This table holds calculated volume per atom and density of states near the Fermi level for 16 crystals of two elements. The method was PBE, and the program was VASP.

```
crystal   structure  volume per atom (Å³)  DOS within 0.2 eV of the Fermi level (states/eV per atom)
CaTl3    Cu3Au type                29.336                                                        0.6
V2S5         I4/mmm                29.274                                                        0.7
ZnPb2        I4/mcm                26.652                                                        0.4
AlPb           R-3m                25.740                                                        0.5
ScHf5         P-62m                22.584                                                        0.7
Hf2Au        I4/mmm                20.541                                                        0.4
ScAg      CsCl type                20.326                                                        0.9
ZrGa        WC type                20.053                                                        1.2
Li2In          Cmcm                18.730                                                        0.3
Li5Sb           R32                18.303                                                        0.4
MgZn          Fd-3m                18.008                                                        0.3
LaC2         I4/mmm                17.082                                                        0.3
WGe         WC type                16.146                                                        0.3
Al7Ni          Cmmm                15.450                                                        0.4
Pr2O3         P-3m1                15.295                                                        1.9
Ni4N          Pm-3m                10.380                                                        1.6
```

Of all entries, CaTl3 has the largest volume per atom (29.336 Å³) and Ni4N the smallest (10.380 Å³). In these data, volume per atom does not follow density of states near the Fermi level in any clear way.